For 10 crystals that contain magnesium, the minimum direct gaps come from calculations with r2SCAN in VASP. The table collects them. All structures come from an earlier relaxation with PBEsol. The formula alone gives the mean atomic mass. No calculation was needed for it.

| crystal | minimum direct gap (eV) | mean atomic mass (u) |
|---|---|---|
| MgZn3HgS5 (R3m) | 1.4 | 58.1 |
| Mg3FeS8 (R-3) | 1.5 | 32.1 |
| MgPbS2 (R-3m) | 1.9 | 73.9 |
| MgI2 (P6_3/mmc) | 2.3 | 92.7 |
| Mg4ZnCdO6 (P-3m1) | 2.8 | 30.9 |
| MgAl2S4 (spinel) | 3.0 | 29.5 |
| Mg5Cd2O7 (C2/m) | 3.1 | 32.7 |
| Mg2ZrTiO6 (I4/m) | 3.3 | 28.4 |
| MgCdC2O6 (R-3) | 5.3 | 25.7 |
| MgBeO2 (P3m1) | 5.3 | 16.3 |

The 5 crystals that contain oxygen have a mean minimum direct gap of 4.0 eV. The others have a mean of 2.0 eV. In general, a larger minimum direct gap goes with a lower mean atomic mass. MgI2 and MgZn3HgS5 break the tendency. With 2.3 eV, MgI2 has a larger minimum direct gap than MgZn3HgS5, which has 1.4 eV. Yet the mean atomic mass of MgI2, 92.7 u, is higher than that of MgZn3HgS5, 58.1 u.